**Elastic constant C12, volume per atom, elastic constant C11 and Young's modulus across crystals of space group F-43m**

Below are calculated elastic constant C12, volume per atom, elastic constant C11 and Young's modulus for 14 crystals of space group F-43m. Method: SevenNet-0, program: SevenNet 0.13.0.

| crystal | C12 (GPa) | volume per atom (Å³) | C11 (GPa) | Young's modulus (GPa) |
|---|---|---|---|---|
| Li4FeF7 | 42.7 | 12.572 | 56 | 37 |
| MgZnIn4N4F4 | 71.9 | 14.631 | 106 | 68 |
| MgZnIn4O8 | 106.1 | 13.274 | 180 | 129 |
| InCu4Pd | 117.2 | 13.935 | 160 | 75 |
| SrLaTiAlO6 | 121.0 | 11.643 | 291 | 250 |
| MgZnGa4O8 | 136.2 | 10.804 | 210 | 170 |
| MgZnAl4O8 | 144.4 | 9.747 | 254 | 229 |
| MgAl4CuO8 | 150.6 | 9.745 | 236 | 191 |
| BeFeNiSi | 178.9 | 9.710 | 225 | 121 |
| NbCo4Mo | 186.8 | 12.481 | 281 | 160 |
| TaNbMo4 | 190.8 | 17.358 | 226 | 77 |
| TiNbRuMo | 191.3 | 15.861 | 260 | 84 |
| HfGe5N8 | 193.2 | 10.883 | 294 | 215 |
| TiNbRhMo | 194.1 | 15.917 | 235 | 81 |

The elastic constant C12 runs from 42.7 GPa for Li4FeF7 up to 194.1 GPa for TiNbRhMo. Elastic constant C12 and elastic constant C11 tend to move together here. The crystals with a higher elastic constant C12 mostly show a higher elastic constant C11. This does not hold for TaNbMo4 and SrLaTiAlO6, though: the elastic constant C12 of TaNbMo4 is higher (190.8 GPa compared with 121.0 GPa), yet its elastic constant C11 is lower than that of SrLaTiAlO6 (226 GPa compared with 291 GPa). Splitting the table: 4 crystals contain molybdenum, and their mean elastic constant C12 is 190.8 GPa, against 126.2 GPa for the remaining ones.

These results don't show whether each crystal can be made. Some have only been described on paper.